Table of bulk modulus and formation energy for crystals that contain carbon

Each of the 11 crystals that contain carbon in the table was calculated with PET-OMAD-S in UPET, and the columns give the resulting bulk modulus and formation energy.

```
crystal,structure,bulk modulus (GPa),formation energy (eV/atom)
Si10GeSn4C,Pm,75,0.197
Si8GeC,Imm2,99,0.150
Si9GeC2,Cm,107,0.160
Si8SnC3,Cm,124,0.136
V4InC3,P6_3/mmc,200,-0.516
TiMoC,P3m1,209,-0.555
Ta3NbCN3,Cm,244,-0.675
Ta2C3,Pnma,244,-0.196
TiTaNbCN2,Pm,254,-1.032
Mo3B2C,Amm2,280,-0.139
W5Mo2C7,Cm,355,-0.232
```

Where the formation energy is higher, the bulk modulus is usually lower. Mo3B2C has a higher formation energy than TiMoC (-0.139 eV/atom against -0.555 eV/atom), yet its bulk modulus is higher: 280 GPa against 209 GPa. A further exception is W5Mo2C7, which has a higher formation energy than Ta3NbCN3 (-0.232 eV/atom against -0.675 eV/atom) but a higher bulk modulus (355 GPa against 244 GPa). A mean bulk modulus of 101 GPa holds for the 4 crystals that contain silicon, and a mean of 255 GPa for all others. The bulk modulus ranges from 75 GPa for Si10GeSn4C to 355 GPa for W5Mo2C7.